This table gives calculated values of minimum direct gap, minimum optical phonon frequency and formation energy for 9 crystals that contain tin. The calculations were done with PBEsol in the unnamed code.

| crystal | structure | minimum direct gap (eV) | min. optical phonon at Γ (cm⁻¹) | formation energy (eV/atom) |
|---|---|---|---|---|
| Mg2SiSnN4 | I-4 | 2.412 | 225.77 | −0.815 |
| Ti2SnPb3O9 | Cmmm | 2.383 | −149.49 | −2.053 |
| Hf3SnO8 | Immm | 2.676 | 56.00 | −3.050 |
| Si3SnO8 | P3m1 | 3.224 | −194.11 | −2.377 |
| SrCaSn2O6 | P4/mmm | 2.474 | −129.36 | −2.215 |
| SnC2O6 | C2 | 3.278 | 83.76 | −1.142 |
| MgSnP2 | I-42d | 1.253 | 80.41 | −0.297 |
| MgSnSe3 | R-3 | 0.327 | 60.22 | −0.655 |
| Si5SnC6 | P3m1 | 2.293 | 89.91 | −0.006 |

Of the crystals in the table, Si5SnC6 has the highest formation energy, at −0.006 eV/atom, and Hf3SnO8 has the lowest, at −3.050 eV/atom. As a rule, crystals with a larger minimum direct gap have a lower formation energy, though there are exceptions. Compared with Hf3SnO8, SnC2O6 has the larger minimum direct gap (3.278 eV against 2.676 eV), yet its formation energy of −1.142 eV/atom is higher than the −3.050 eV/atom of Hf3SnO8. Splitting the table in two is useful here: the 5 crystals that contain oxygen average −2.167 eV/atom in formation energy, and the others average −0.443 eV/atom. Although Si3SnO8 and SnC2O6 are almost level in minimum direct gap (3.224 eV against 3.278 eV), the formation energy of Si3SnO8 is −2.377 eV/atom and that of SnC2O6 is −1.142 eV/atom. In the table of phonon frequencies, a negative value stands for an imaginary frequency. An imaginary frequency tells us that the structure is not stable in this form. A calculation like this says nothing about whether all of these crystals can be made. Some exist only on paper.